**Densities across crystals that contain molybdenum**

For 17 crystals that contain molybdenum, the table gives the densities as PBE calculations in the unnamed plane-wave code yield them. The calculations play no part in the mean atomic mass, which the formula already gives.

```
crystal              mean atomic mass (u)  density (g/cm³)
MoH3 (P-6m2)                           25             5.91
LiMg6Mo (R-3m)                         31             2.15
SrMg6Mo (P4/mmm)                       41             2.92
MoS (CsCl type)                        64             7.83
MoCl (R-3m)                            66             5.75
Cr3MoSb (Pm-3m)                        75             5.99
Mo3Si (R-3m)                           79             5.52
GaMo (CsCl type)                       83             9.05
MoGe (NiAs type)                       84             8.72
Mo5Si (P-3m1)                          85             9.26
Mo2Ge (P4/mmm)                         88             7.01
Zr2Mo (cubic Laves)                    93             7.51
In3Mo3Te (P6/mmm)                     109             8.45
NbMo3Te8 (P-6m2)                      117             6.95
MoTe2 (C2/m)                          117             7.00
W3MoB (Pm-3m)                         132            14.75
Hf2Mo (R-3m)                          151            12.25
```

LiMg6Mo has the lowest density of the set and W3MoB the highest, with 2.15 g/cm³ and 14.75 g/cm³. Crystals with a higher density tend to have a higher mean atomic mass as well. GaMo and NbMo3Te8 run against this trend: GaMo has the higher density (9.05 g/cm³ against 6.95 g/cm³), yet its mean atomic mass is lower, 83 u against 117 u. The lower density of NbMo3Te8 compared with GaMo comes from a larger volume per atom: 27.90 Å³, against 15.20 Å³. This outweighs the heavier atoms of NbMo3Te8.